Results: transverse speed of sound and mean nearest-neighbour distance for crystals of the Cu3Au type

This table holds the transverse speed of sound and mean nearest-neighbour distance of 11 crystals of the Cu3Au type, calculated with PBE in SIESTA 5.4.2.

| crystal | transverse speed of sound (km/s) | mean nearest-neighbour distance (Å) |
|---|---|---|
| SrCa3 | 1.746 | 3.934 |
| InAg3 | 1.560 | 3.005 |
| Cd3Pd | 1.641 | 2.995 |
| HfIr3 | 2.776 | 2.806 |
| PdPt3 | 1.770 | 2.797 |
| FePt3 | 2.181 | 2.765 |
| PtIr3 | 2.691 | 2.754 |
| FePd3 | 2.383 | 2.751 |
| NiPt3 | 2.211 | 2.741 |
| Ru3Mo | 3.728 | 2.726 |
| FeNi3 | 3.134 | 2.504 |

As a rule in this table, a higher transverse speed of sound goes together with a smaller mean nearest-neighbour distance. An exception is HfIr3: its transverse speed of sound is higher than that of NiPt3 (2.776 km/s against 2.211 km/s), yet its mean nearest-neighbour distance is larger (2.806 Å against 2.741 Å). Going down the group in the series FeNi3 3.134 km/s, FePd3 2.383 km/s, FePt3 2.181 km/s, the transverse speed of sound falls at every step.